## Point defects in crystals that contain gallium: maximum shift of a host atom, density of states near the Fermi level and defect formation energy

This screening covers 8 point defects in crystals that contain gallium. For each crystal, the maximum shift of a host atom, density of states near the Fermi level and defect formation energy were computed at the PBEsol level using VASP.

| crystal | crystal structure | defect | max. shift of a host atom (Å) | DOS within 0.4 eV of the Fermi level (states/eV per atom) | defect formation energy (eV) |
|---|---|---|---|---|---|
| Ga3Pt5 | Cmmm | Pt vacancy (next to 6 Ga and 6 Pt), cell of 31 atoms | 0.1 | 0.3 | 0.4 |
| GaInAsN | P3m1 | Cu interstitial, cell of 37 atoms | 0.2 | 0.1 | 1.5 |
| Ga3PN2 | P3m1 | N vacancy (site 1 of 4), cell of 35 atoms | 1.0 | 0.1 | 1.9 |
| GaMo3 | Pm-3n | Ga-on-Mo antisite, cell of 32 atoms | 0.0 | 0.5 | 1.1 |
| GaCuS2 | P4/mmm | Cu-on-S antisite (next to 2 Cu and 4 Ga), cell of 32 atoms | 0.1 | 0.4 | 2.1 |
| GaInSb2 | R3m | Li interstitial, cell of 29 atoms | 0.1 | 0.2 | −0.3 |
| Ti4Al3Ga | Cmmm | Al vacancy (next to 3 Al, 1 Ga and 8 Ti), cell of 31 atoms | 0.0 | 0.9 | 2.8 |
| GaIn3Sb2As2 | Pm | In vacancy (site 2 of 3), cell of 31 atoms | 0.7 | 0.2 | 1.4 |

Averaged over the 3 crystals that contain indium, the density of states near the Fermi level is 0.2 states/eV per atom. Averaged over the rest, it is 0.4 states/eV per atom. Crystals with a larger maximum shift of a host atom tend to have a lower density of states near the Fermi level. The trend is not strict. An example against the trend is the In vacancy in GaIn3Sb2As2. Its maximum shift of a host atom of 0.7 Å exceeds the 0.2 Å of the Cu interstitial in GaInAsN. Its density of states near the Fermi level of 0.2 states/eV per atom is nonetheless higher than that of the Cu interstitial in GaInAsN, which is 0.1 states/eV per atom. The defect energies refer to neutral defects. Atoms are taken from or given to the pure elements.